## Computed outward shift of the neighbours, defect formation energy and maximum shift of a host atom for sulfur vacancies

Here are 10 sulfur vacancies, each with its outward shift of the neighbours, defect formation energy and maximum shift of a host atom as calculated with MACE-MPA-0+D3(BJ) in MACE 0.3.16.

```
crystal,crystal structure,defect,mean outward shift of neighbours (Å),defect formation energy (eV),max. shift of a host atom (Å)
CdS,zinc blende,"S vacancy, cell of 31 atoms",-0.37,1.4,0.62
Zn2SeS,R3m,"S vacancy, cell of 27 atoms",-0.28,4.0,0.69
In8Se5S3,Pm,"S vacancy (site 3 of 3), cell of 31 atoms",-0.26,2.6,0.41
NaS,P-62m,"S vacancy (site 2 of 2), cell of 35 atoms",-0.19,1.0,0.27
Al3Ga5Se4S4,P3m1,"S vacancy (site 2 of 4), cell of 47 atoms",-0.12,3.0,0.12
Bi4Te3S3,C2/m,"S vacancy (6-fold site), cell of 29 atoms",-0.05,2.1,0.13
ZrSO,P4/nmm,"S vacancy, cell of 47 atoms",-0.04,2.9,0.15
MoS2,P6_3/mmc,"S vacancy, +0.75% biaxial strain in the (0001) plane, cell of 23 atoms",-0.01,1.6,0.09
Mo2SeS3,P3m1,"S vacancy (site 3 of 3), cell of 23 atoms",0.00,3.2,0.09
HfSnSeS3,P3m1,"S vacancy (site 2 of 3), cell of 23 atoms",0.15,3.7,0.15
```

The outward shift of the neighbours mostly goes down as the maximum shift of a host atom goes up. Compare the S vacancy in HfSnSeS3 and the S vacancy in Al3Ga5Se4S4. The maximum shift of a host atom is 0.15 Å for the S vacancy in HfSnSeS3 and 0.12 Å for the S vacancy in Al3Ga5Se4S4, so the S vacancy in HfSnSeS3 has the larger maximum shift of a host atom. Still, its outward shift of the neighbours of 0.15 Å is larger than the −0.12 Å of the S vacancy in Al3Ga5Se4S4. The defects are neutral. Their energies are for atoms exchanged with the pure elements.